Below are the substitution energy and maximum gap near the Fermi level of 11 zinc-doped crystals. They were calculated with GPAW, using PBE.

\begin{tabular}{lrrrr}
\hline
crystal & crystal structure & defect & substitution energy (eV) & max. gap near the Fermi level (eV) \\
\hline
AlBO3 & R-3c & Zn-doped, cell of 40 atoms & 6.29 & 5.267 \\
RbLi2H3 & P-3m1 & Zn-doped, cell of 24 atoms & 1.69 & 1.988 \\
MgF2 & Imma & Zn-doped, cell of 24 atoms & 3.62 & 5.821 \\
CaLu2S4 & spinel & Zn-doped, cell of 28 atoms & 2.78 & 2.402 \\
RbCuTe & P4/nmm & Zn-doped, +1\% biaxial strain in the (001) plane, cell of 24 atoms & 0.21 & 0.210 \\
AlCuS2 & I-42d & Zn-doped, cell of 32 atoms & 1.25 & 1.463 \\
GaCuSeS & I2\_12\_12\_1 & Zn-doped, cell of 32 atoms & 0.23 & 0.395 \\
AlInP2 & R3m & Zn-doped, cell of 28 atoms & 0.53 & 1.345 \\
AlAgSe2 & I-42d & Zn-doped, cell of 32 atoms & 1.41 & 1.055 \\
GaAlSb2 & R3m & Zn-doped, cell of 28 atoms & 0.54 & 0.295 \\
CdS & NiAs type & Zn-doped, cell of 36 atoms & 0.20 & 0.551 \\
\hline
\end{tabular}

The largest maximum gap near the Fermi level was found for Zn-doped MgF2, at 5.821 eV. The smallest maximum gap near the Fermi level belonged to Zn-doped RbCuTe, at 0.210 eV. As a tendency, the substitution energy was higher for crystals with a larger maximum gap near the Fermi level. Zn-doped CdS and Zn-doped GaAlSb2 did not follow this tendency. Zn-doped CdS had the larger maximum gap near the Fermi level of the two (0.551 eV against 0.295 eV), but its substitution energy of 0.20 eV was lower than the 0.54 eV of Zn-doped GaAlSb2.